Films that contain gallium: minimum direct gap and electron affinity

This table contains calculated values of minimum direct gap and electron affinity for 9 films that contain gallium. All calculations were done in VASP using revTPSS. Structural relaxation had been carried out beforehand with PBE.

| crystal | crystal structure | film | minimum direct gap (eV) | electron affinity (eV) |
|---|---|---|---|---|
| Ga3InAs4(010) | Cm | 6.2 Å | 1.0 | 4.4 |
| Sc2GaN3(10-10) | P-3m1 | 8.2 Å | 1.0 | 3.4 |
| YSc2GaN4(110) | – | 10 Å, Ga at the surface | 0.3 | 4.4 |
| AlGa2Sb2As(100) | Imm2 | 8.6 Å | 0.5 | 4.2 |
| AlGa2As3(010) | Imm2 | 12.2 Å | 1.3 | 4.2 |
| MgScGaO4(11-20) | R3m | 5.0 Å | 3.2 | 2.5 |
| Ga2O3(0001) | R-3c | 6.8 Å | 3.1 | 4.1 |
| GaInP2(100) | Pmn2_1 | 8.1 Å | 1.9 | 3.7 |
| ScGaN2(010) | Pmmn | 4.5 Å | 2.2 | 2.1 |

There is a tendency for the electron affinity to be smaller in crystals whose minimum direct gap is larger. The trend is broken by Ga2O3(0001) and Sc2GaN3(10-10). With 3.1 eV, Ga2O3(0001) has a larger minimum direct gap than Sc2GaN3(10-10) with 1.0 eV, but the electron affinity of Ga2O3(0001) (4.1 eV) is larger than that of Sc2GaN3(10-10) (3.4 eV). The minimum direct gap is largest for MgScGaO4(11-20) (3.2 eV) and smallest for YSc2GaN4(110) (0.3 eV).